We calculated the volume per atom and density of 11 crystals that contain selenium with vdW-DF-C09 in SIESTA 5.4.2. The table gives the values. The column for mean atomic mass was filled in from the formulas, not from the calculations.

<table>
<tr><th>crystal</th><th>structure</th><th>mean atomic mass (u)</th><th>volume per atom (Å³)</th><th>density (g/cm³)</th></tr>
<tr><td>CsKZnSe2</td><td>P-4m2</td><td>79.07</td><td>31.7</td><td>4.139</td></tr>
<tr><td>Sn3Se2S4</td><td>C2/m</td><td>71.37</td><td>24.1</td><td>4.924</td></tr>
<tr><td>Sc2GeSb2Se7</td><td>P-3m1</td><td>79.90</td><td>25.1</td><td>5.290</td></tr>
<tr><td>Ga2Se3</td><td>P-3m1</td><td>75.27</td><td>22.2</td><td>5.643</td></tr>
<tr><td>GeSbAsSe4</td><td>R3m</td><td>83.60</td><td>23.6</td><td>5.888</td></tr>
<tr><td>GaSb3Te2Se3S</td><td>Cm</td><td>95.92</td><td>26.8</td><td>5.938</td></tr>
<tr><td>CaPbSe2</td><td>P4/mmm</td><td>101.31</td><td>27.4</td><td>6.132</td></tr>
<tr><td>Sb2Te2Se</td><td>R-3m</td><td>115.54</td><td>30.9</td><td>6.205</td></tr>
<tr><td>Sb4Te5Se</td><td>Cm</td><td>120.40</td><td>31.4</td><td>6.373</td></tr>
<tr><td>VWTe2SeS</td><td>P3m1</td><td>100.17</td><td>21.5</td><td>7.724</td></tr>
<tr><td>VWTe2Se2</td><td>P3m1</td><td>107.99</td><td>22.4</td><td>8.001</td></tr>
</table>

On the whole, the mean atomic mass was higher where the density was higher, although the tendency was not strict. Comparing VWTe2SeS with Sb2Te2Se went against the tendency: the density of VWTe2SeS was higher (7.724 g/cm³ against 6.205 g/cm³), yet its mean atomic mass was lower (100.17 u against 115.54 u). Sb2Te2Se had heavier atoms than VWTe2SeS and was still less dense. The reason was the volume per atom, which was 30.9 Å³ for Sb2Te2Se and 21.5 Å³ for VWTe2SeS. Splitting the table gave a mean density of 6.848 g/cm³ for the 5 crystals that contain tellurium and of 5.336 g/cm³ for the rest. In this set, the density was highest for VWTe2Se2, with 8.001 g/cm³, and lowest for CsKZnSe2, with 4.139 g/cm³. Whether all of these crystals can be made was not settled by these calculations. Some of them exist only on paper.